### Volume per atom and density of crystals that contain barium

Listed below are 14 crystals that contain barium with their volume per atom and density, as obtained from PBE calculations in the unnamed plane-wave code. The mean atomic mass listed in the table follows from the formula of each crystal rather than from the computed results.

| crystal | volume per atom (Å³) | mean atomic mass (u) | density (g/cm³) |
|---|---|---|---|
| Ba2Au3 (Pm-3m) | 41.43 | 173 | 6.9 |
| BaHgI4 (P2/m) | 50.77 | 141 | 4.6 |
| CsBa (P4/mmm) | 85.45 | 135 | 2.6 |
| BaTe (I-4m2) | 50.09 | 132 | 4.4 |
| BaPtPbSe3 (I-4m2) | 32.66 | 129 | 6.6 |
| Ba2Sr (I4_1/amd) | 61.94 | 121 | 3.2 |
| BaTlN (I4mm) | 34.58 | 119 | 5.7 |
| BaTlN (P-6m2) | 31.75 | 119 | 6.2 |
| BaCaTe2 (R-3m) | 37.96 | 108 | 4.7 |
| Ba2SeS (P4/mmm) | 34.97 | 96 | 4.6 |
| Ba2SnF6 (Fm-3m) | 18.34 | 56 | 5.1 |
| BaAg2F6 (P1) | 18.43 | 52 | 4.7 |
| BaBCl3 (P-4m2) | 40.49 | 51 | 2.1 |
| BaMg3H4 (P3m1) | 17.09 | 27 | 2.6 |

At the upper end of the range of volume per atom lies CsBa with 85.45 Å³. At the lower end lies BaMg3H4 with 17.09 Å³. In general, a larger volume per atom goes with a higher mean atomic mass in this table, although the relation does not hold for every pair. An exception to this tendency is BaBCl3: its volume per atom is larger than that of BaTlN (P-6m2) (40.49 Å³ against 31.75 Å³), yet its mean atomic mass is lower (51 u against 119 u).